For 7 crystals of space group Pbca that contain oxygen, the band gap, lattice parameter c, density and lattice parameter b were computed with PBEsol in VASP, and the results appear in the table.

| crystal | band gap (eV) | c (Å) | density (g/cm³) | b (Å) |
|---|---|---|---|---|
| ZnSeO3 | 4.03 | 7.2510 | 4.8 | 11.97 |
| NbO2 | 0.00 | 5.6762 | 6.0 | 9.33 |
| WO2 | 0.00 | 5.6745 | 10.9 | 9.84 |
| TiO2 | 2.32 | 5.4432 | 4.1 | 9.17 |
| GeO2 | 1.98 | 5.3212 | 5.9 | 8.83 |
| VO2 | 0.00 | 5.3140 | 4.6 | 8.93 |
| SiO2 | 5.68 | 5.0011 | 4.1 | 8.30 |

Broadly, the crystals with the higher densities were those with the smaller band gaps. A counterexample came from GeO2 and VO2: with 5.9 g/cm³ the density of GeO2 was higher than the 4.6 g/cm³ of VO2, but its band gap of 1.98 eV was larger than 0.00 eV.

Band gaps calculated with PBEsol are usually smaller than measured ones.